We consider 9 crystals of space group Cmmm. Their volume per atom and density were calculated with UPET 0.3.1 at the PET-OMat-S level and are listed below. Of the quantities listed, only the mean atomic mass is obtained from the formula rather than from the calculations.

```
crystal     volume per atom (Å³)  density (g/cm³)  mean atomic mass (u)
NbPSe4                    23.778            5.119                    73
LaGa2Ni                   20.028            6.986                    84
ZrHfTi6Si8                15.511            5.230                    49
CuPt3                     14.733           18.282                   162
CoNi2RuSi8                13.664            5.085                    42
TbNi4Si                   13.582            8.595                    70
Ta3O7F                    12.380            8.217                    61
InAsO4                    11.551            6.080                    42
LuMg2B6                   10.205            5.215                    32
```

- The largest volume per atom is found for NbPSe4 and the smallest for LuMg2B6.
- A tendency can be seen in the table: a larger volume per atom mostly comes with a higher mean atomic mass.
- Compare NbPSe4 with CuPt3. The volume per atom is larger for NbPSe4 (23.778 Å³, against 14.733 Å³), while the mean atomic mass of NbPSe4 is lower (73 u, against 162 u).